Calculations with mBJ in VASP gave the effective electron mass and band gap of the 12 crystals that contain carbon in this table. Structures: relaxed with PBE before the calculations reported here. The formula alone fixes the mean atomic mass, so it is not a result of the calculations.

```
crystal,structure,electron mass (mₑ),mean atomic mass (u),band gap (eV)
BaCNClO,P2_1/m,1.67,42.96,6.9
Y2C2N4O,C2/c,1.79,30.43,4.4
ZnCO3,R-3c,0.87,25.08,6.1
Li2CO3,C2/m,2.20,12.31,6.8
Si2CO6,C222,0.60,18.24,8.2
Si2PbC3,Imm2,0.35,49.90,1.3
Sn2CO6,C222,0.52,38.38,3.4
HfSiC2,R3m,0.75,57.65,2.0
Na2CO3,C2/m,3.81,17.66,7.5
Na4ZrCO6,C2,2.04,24.27,6.1
TiSiC2,P6_3mc,0.42,24.99,1.3
SiSn2CO8,C2,0.81,33.79,4.4
```

The effective electron mass ranges from 0.35 mₑ for Si2PbC3 to 3.81 mₑ for Na2CO3. As a tendency, the effective electron mass is larger where the band gap is larger. An exception: Si2CO6 has a larger band gap than Y2C2N4O (8.2 eV against 4.4 eV), and still its effective electron mass of 0.60 mₑ is smaller than that of Y2C2N4O, 1.79 mₑ.

Calculations of this kind do not establish that all these crystals can be made, and some are known only on paper.